The numbers in this table are calculated, not measured: density and electronic permittivity for 6 crystals of space group Pmmn, from PBE runs in VASP.

| crystal | density (g/cm³) | electronic relative permittivity |
|---|---|---|
| RbNa2BO3 | 3.15 | 2.60 |
| CsNa2BO3 | 3.75 | 2.84 |
| MgZnO2 | 5.10 | 4.22 |
| Ta2O5 | 7.40 | 5.25 |
| ScGaN2 | 5.54 | 9.25 |
| ScInN2 | 6.34 | 9.44 |

Roughly speaking, electronic permittivity follows density: a higher density mostly goes with a higher electronic permittivity. Ta2O5 and ScGaN2 don't fit this. The density of Ta2O5 is higher (7.40 g/cm³ vs. 5.54 g/cm³), but its electronic permittivity of 5.25 is lower than the 9.25 of ScGaN2.